**Bismuth-doped crystals, calculated distance to the site's neighbours, gap between filled and empty levels and change in volume per atom**

All values in this table were calculated with r2SCAN, using the unnamed code. It covers the distance to the site's neighbours, gap between filled and empty levels and change in volume per atom of 7 bismuth-doped crystals.

```
crystal     crystal structure                                                                 defect  mean distance to neighbours (Å)  gap between filled and empty levels (eV)  change in volume (%)
Cu2HgSnSe4              I-42m                                             Bi-doped, cell of 40 atoms                            2.792                                       0.0                  1.00
Se                     P3_121  Bi-doped, −2.25% biaxial strain in the (0001) plane, cell of 27 atoms                            2.740                                       0.0                  1.27
Ta2O5                    C2/c                                             Bi-doped, cell of 28 atoms                            2.087                                       2.1                  1.47
InCuSe2                 I-42d                                             Bi-doped, cell of 32 atoms                            2.819                                       0.3                  1.64
ScTaO4                   P2/c                                             Bi-doped, cell of 24 atoms                            2.099                                       2.7                  2.01
CdGeP2                  I-42d                                             Bi-doped, cell of 40 atoms                            2.669                                       0.2                  2.54
SiO2                   P3_221                                             Bi-doped, cell of 27 atoms                            2.090                                       0.9                  7.95
```

Bi-doped ScTaO4 (2.099 Å) and Bi-doped SiO2 (2.090 Å) were nearly equal in distance to the site's neighbours. The gap between filled and empty levels, however, was 2.7 eV for Bi-doped ScTaO4 and 0.9 eV for Bi-doped SiO2. As a rule, where the distance to the site's neighbours was larger, the gap between filled and empty levels was smaller.

Bi-doped InCuSe2 and Bi-doped Se went against this trend. Bi-doped InCuSe2 had the larger distance to the site's neighbours of the two (2.819 Å against 2.740 Å), yet its gap between filled and empty levels was larger: 0.3 eV against 0.0 eV. A mean gap between filled and empty levels of 1.9 eV was found for the 3 crystals that contain oxygen, compared with 0.1 eV for the remainder.